Table of lattice parameter a and estimated Vickers hardness for crystals with the zinc-blende structure

Using VASP 6.6.1, the lattice parameter a and estimated Vickers hardness of the 12 crystals with the zinc-blende structure collected in this table were computed with r2SCAN.

```
crystal	a (Å)	estimated Vickers hardness (GPa)
BN	3.613	61.0
SiC	4.355	30.9
GeC	4.571	24.3
BAs	4.787	20.7
SnC	5.051	14.1
BSb	5.257	13.7
SiGe	5.554	9.5
InN	5.004	8.2
SiSn	6.015	6.4
GeSn	6.130	5.4
AlSb	6.184	4.9
InAs	6.110	4.3
```

Crystals with a higher estimated Vickers hardness tend to have a smaller lattice parameter a. Compared with InN, BSb has a higher estimated Vickers hardness (13.7 GPa vs. 8.2 GPa) and still a larger lattice parameter a (5.257 Å vs. 5.004 Å), contrary to the trend. On average, crystals that contain boron (3 of them) show an estimated Vickers hardness of 31.8 GPa, and the others one of 12.0 GPa.